## Distance to the site's neighbours and change in volume per atom for point defects in crystals that contain zinc

The values in the table are not measured but calculated: distance to the site's neighbours and change in volume per atom for 14 point defects in crystals that contain zinc, obtained with SevenNet-0 in SevenNet.

```
crystal,crystal structure,defect,mean distance to neighbours (Å),change in volume (%)
ZnBe4Pd,F-43m,"Ni-doped, cell of 24 atoms",2.518,-2.07
ZnHgS2,P3m1,11.1% Ga,2.327,-1.31
Zn2TeSe,P-4m2,"Sb-doped, cell of 32 atoms",2.601,-0.06
MgZnSeS,P3m1,8.33% Fe,2.418,-0.04
MgZnCd2S4,P3m1,"Mn-doped, cell of 32 atoms",2.460,0.33
MgZn3Cd2O6,Cm,"In-doped, cell of 36 atoms",2.096,0.45
ZrZnF6,Fm-3m,16.7% O,2.031,1.00
ZnSnSb2,I-42d,25% Ag,2.755,1.35
ZnS,wurtzite,"12.5% Br, −0.5% biaxial strain in the (0001) plane",2.556,2.03
Mg3Zn5O8,Pm,"F-doped, cell of 32 atoms",2.203,2.17
ZrZn4As2P2,P4/mmm,25% Te,2.893,2.63
ZnCr2S4,spinel,"In-doped, cell of 28 atoms",2.486,2.65
Mg2Zn2CdO5,Cm,16.7% Y,2.166,3.94
ZnGa2O4,spinel,"Sb-doped, cell of 28 atoms",2.150,4.76
```

Of the crystals in the table, ZrZn4As2P2 with 25% Te has the largest distance to the site's neighbours, 2.893 Å, and ZrZnF6 with 16.7% O the smallest, 2.031 Å. Comparing the change in volume per atom and the distance to the site's neighbours column, we find no clear trend between them. Splitting the table helps: the 4 crystals that contain oxygen average 2.154 Å in distance to the site's neighbours, while the others average 2.505 Å.